# Computed shear modulus and elastic constant C33 for crystals of space group R-3m that contain sulfur

Below are the shear modulus and elastic constant C33 of 9 crystals of space group R-3m that contain sulfur. All values come from calculations with PBE in CP2K.

```
crystal    shear modulus (GPa)  C33 (GPa)
Ge2SeS                   47.10        106
LiGaS2                   38.22         93
LiScS2                   37.07         88
Sn3PbS4                  31.86         82
KLuS2                    30.35         80
Ni3SnPbS2                27.11         78
YAgS2                    12.43         72
NaYS2                    30.73         68
KSbS2                    24.34         67
```

The shear modulus ranges from 12.43 GPa for YAgS2 to 47.10 GPa for Ge2SeS. The shear modulus and the elastic constant C33 tend to rise together: crystals with a higher shear modulus mostly show a higher elastic constant C33. The tendency does not hold for NaYS2 and Ni3SnPbS2. Of the two, NaYS2 has the higher shear modulus (30.73 GPa against 27.11 GPa), while its elastic constant C33 is lower: 68 GPa against 78 GPa.